### Point defects in crystals that contain ruthenium compared by change in volume per atom and distance to the site's neighbours

This table holds 9 point defects in crystals that contain ruthenium. Each row gives the change in volume per atom and distance to the site's neighbours, calculated with PET-OMAD-S in UPET 0.3.1.

| crystal | crystal structure | defect | change in volume (%) | mean distance to neighbours (Å) |
|---|---|---|---|---|
| Ru2B3 | P6_3/mmc | 5.56% C | −0.4 | 1.7690 |
| RuWN | P4/nmm | 12.5% C | 0.9 | 2.0385 |
| NiIr2RuSi8 | Cmmm | Zn-doped, cell of 24 atoms | 0.6 | 2.4952 |
| LaRu2Si2 | I4/mmm | Au-doped, cell of 25 atoms | 0.4 | 2.5088 |
| TiRu | CsCl type | 12.5% W | 0.6 | 2.6434 |
| Al3Ru2 | I4/mmm | 6.67% Ga | 0.0 | 2.7700 |
| NbAl2Ru | I-4m2 | 12.5% Zr | 0.9 | 2.8357 |
| ScRu2 | P6_3/mmc | 25% Hf | 0.0 | 3.0327 |
| YRu3B2 | Cmmm | Zr-doped, −1.6% biaxial strain in the (10-10) plane, cell of 36 atoms | −0.2 | 3.0910 |

The change in volume per atom neither rises nor falls in any clear way with the distance to the site's neighbours here.